### Crystals that contain copper: formation energy and mean nearest-neighbour distance

Below are 9 crystals that contain copper. Their formation energy and mean nearest-neighbour distance were calculated using r2SCAN as implemented in GPAW.

\begin{tabular}{lrr}
\hline
crystal & formation energy (eV/atom) & mean nearest-neighbour distance (Å) \\
\hline
CdCu2SnTe4 (Ama2) & -0.267 & 2.644 \\
TiGa5Cu2 (I4/mmm) & -0.191 & 2.623 \\
Cu12Sn3Sb (Pmm2) & 0.039 & 2.621 \\
CuPt (CsCl type) & -0.123 & 2.599 \\
Al4NiCu (C2/m) & -0.209 & 2.599 \\
NbCu5 (R-3c) & 0.164 & 2.554 \\
CaCuN (P6\_3/mmc) & -0.265 & 2.293 \\
Cu6BiPS8 (F-43m) & -0.276 & 2.241 \\
Cu2O (Fd-3m) & -0.236 & 1.822 \\
\hline
\end{tabular}

The largest mean nearest-neighbour distance belongs to CdCu2SnTe4 (2.644 Å), the smallest mean nearest-neighbour distance to Cu2O (1.822 Å). The values give no clear sign that formation energy and mean nearest-neighbour distance are connected in this set.